### The density of states near the Fermi level and Fermi velocity of crystals of space group R-3m

The table below holds the density of states near the Fermi level and Fermi velocity of 9 crystals of space group R-3m, obtained from WC calculations performed in FLEUR MaX-R8.1. The crystal structures were relaxed beforehand with PBEsol. Mean atomic masses follow from the composition and are not outputs of the calculations.

| crystal | mean atomic mass (u) | DOS within 0.2 eV of the Fermi level (states/eV per atom) | mean Fermi velocity (×10⁵ m/s) |
|---|---|---|---|
| Fe2SbBr | 78.3 | 1.31 | 2.06 |
| CoCuS2 | 46.6 | 0.59 | 2.85 |
| CoNi | 58.8 | 1.07 | 3.49 |
| CoPd | 82.7 | 1.10 | 3.52 |
| TiMo | 71.9 | 1.24 | 4.21 |
| ZrVN2 | 42.5 | 0.48 | 4.52 |
| Ca2N | 31.4 | 0.30 | 4.65 |
| RhMo | 99.4 | 0.89 | 6.07 |
| ZrTiN2 | 41.8 | 0.39 | 6.91 |

In most cases, the mean atomic mass is higher where the density of states near the Fermi level is higher. TiMo departs from this trend: its density of states near the Fermi level of 1.24 states/eV per atom exceeds the 0.89 states/eV per atom of RhMo, yet its mean atomic mass of 71.9 u is lower than the 99.4 u of RhMo.

For the 3 crystals that contain nitrogen, the density of states near the Fermi level averages 0.39 states/eV per atom, compared with 1.03 states/eV per atom for the rest. The highest density of states near the Fermi level belongs to Fe2SbBr (1.31 states/eV per atom), the lowest to Ca2N (0.30 states/eV per atom).